Films with (11-20) faces: minimum direct gap and ionisation energy

Below are the minimum direct gap and ionisation energy of 13 films with (11-20) faces, all computed with PBE using CP2K. All crystal structures had been relaxed with another method, PBEsol, before these runs.

```
crystal            crystal structure             film  minimum direct gap (eV)  ionisation energy (eV)
ZnCdSeS(11-20)                  P3m1            8.1 Å                    2.015                   5.960
NbCuO3(11-20)                   R-3c            7.7 Å                    0.996                   5.624
Si3Sn(11-20)                    P3m1  4.0 Å, H-capped                    3.181                   5.546
CdPbSeS(11-20)                   R3m            8.3 Å                    1.859                   5.276
ZnCdAsI(11-20)                   R3m            8.9 Å                    1.413                   5.214
Al2GaInSb4(11-20)                R3m            4.4 Å                    1.415                   4.984
Si3Ge(11-20)                     R3m  5.8 Å, H-capped                    1.622                   4.814
VAlC2(11-20)                     R3m            6.5 Å                    0.746                   4.439
AgSbTe2(11-20)                  R-3m            4.3 Å                    0.756                   4.200
Mg4SiGe(11-20)                  R-3m            4.5 Å                    0.452                   3.777
ZrSiC2(11-20)                 P6_3mc            8.2 Å                    1.006                   3.692
Y2ScInN4(11-20)                 R-3m            6.7 Å                    1.051                   3.543
K4HgP2(11-20)                   R-3m           14.0 Å                    0.545                   2.755
```

- The minimum direct gap ranges from 0.452 eV for Mg4SiGe(11-20) to 3.181 eV for Si3Sn(11-20).
- A larger minimum direct gap tends to go with a higher ionisation energy.
- Si3Ge(11-20) goes against this: its minimum direct gap is larger than that of NbCuO3(11-20) (1.622 eV against 0.996 eV), yet its ionisation energy is lower (4.814 eV against 5.624 eV).
- Compare NbCuO3(11-20) and ZrSiC2(11-20): nearly equal minimum direct gap (0.996 eV, 1.006 eV), clearly different ionisation energy (5.624 eV, 3.692 eV).